**Calculated volume per atom and density for crystals of space group Pmm2**

We use the unnamed code with PBEsol to calculate the volume per atom and density of 11 crystals of space group Pmm2. The table shows the results. The column for mean atomic mass needs no calculation, since the formula alone determines it.

| crystal | mean atomic mass (u) | volume per atom (Å³) | density (g/cm³) |
|---|---|---|---|
| Hg4Te3S | 152 | 32.00 | 7.896 |
| Ba10Al10InBi | 89 | 31.24 | 4.753 |
| Ba2MgInGe2 | 93 | 30.29 | 5.108 |
| Zr3Cd2Ag3 | 103 | 19.46 | 8.768 |
| HfTa3Se5O3 | 97 | 19.25 | 8.367 |
| CuAuSb | 127 | 18.31 | 11.555 |
| Zr2Hf4Ni3Pt3Ge6 | 116 | 17.72 | 10.899 |
| TaAlPb2O6 | 72 | 12.15 | 9.813 |
| ZrHfNb2N4 | 64 | 10.98 | 9.674 |
| NbWCN | 76 | 10.52 | 11.948 |
| V2O5 | 26 | 10.44 | 4.134 |

Most crystals follow one pattern here: the larger the volume per atom, the higher the mean atomic mass. Compared with CuAuSb, Ba10Al10InBi goes against the trend. It has a larger volume per atom, 31.24 Å³ instead of 18.31 Å³, and still its mean atomic mass of 89 u is lower than the 127 u of CuAuSb. Of all the crystals here, Hg4Te3S shows the largest volume per atom, at 32.00 Å³, while V2O5 shows the smallest volume per atom, at 10.44 Å³. Taking the 3 crystals that contain oxygen as one group, we obtain a mean volume per atom of 13.95 Å³. The other crystals give 21.31 Å³.